### Change in volume per atom and distance to the site's neighbours of point defects in crystals that contain sulfur, as calculated

For 9 point defects in crystals that contain sulfur we calculated the change in volume per atom and distance to the site's neighbours with r2SCAN+D3(BJ)-ATM in the unnamed plane-wave code, and the table collects the results.

\begin{tabular}{lrrrr}
\hline
crystal & crystal structure & defect & change in volume (\%) & mean distance to neighbours (Å) \\
\hline
TaMoTeS3 & P3m1 & Bi-doped, cell of 24 atoms & 4.6 & 2.70 \\
NbMoSe2S2 & P-6m2 & 12.5\% Bi & 2.3 & 2.87 \\
NbS2 & CdI2 type & 12.5\% Se & 2.0 & 2.60 \\
AlAgS2 & P3m1 & Sc-doped, cell of 36 atoms & 1.5 & 2.55 \\
CuInS2 & I-42d & Hf-doped, cell of 32 atoms & 0.5 & 2.42 \\
HgS & zinc blende & Si-doped, cell of 54 atoms & 0.1 & 2.17 \\
Cd3SeS2 & Cm & As-doped, cell of 36 atoms & -0.2 & 2.58 \\
In4CdP4S & R3m & Ge-doped, cell of 40 atoms & -0.5 & 2.43 \\
In2S3 & R-3c & Al-doped, cell of 30 atoms & -2.0 & 2.46 \\
\hline
\end{tabular}

The distance to the site's neighbours is largest for NbMoSe2S2 with 12.5% Bi (2.87 Å) and smallest for Si-doped HgS (2.17 Å). As a rough pattern, crystals with a larger change in volume per atom also tend to have a larger distance to the site's neighbours, though not every pair follows it. Si-doped HgS and Al-doped In2S3 go against the trend. Si-doped HgS has the larger change in volume per atom of the two (0.1 % versus -2.0 %), but its distance to the site's neighbours of 2.17 Å is smaller than the 2.46 Å we get for Al-doped In2S3.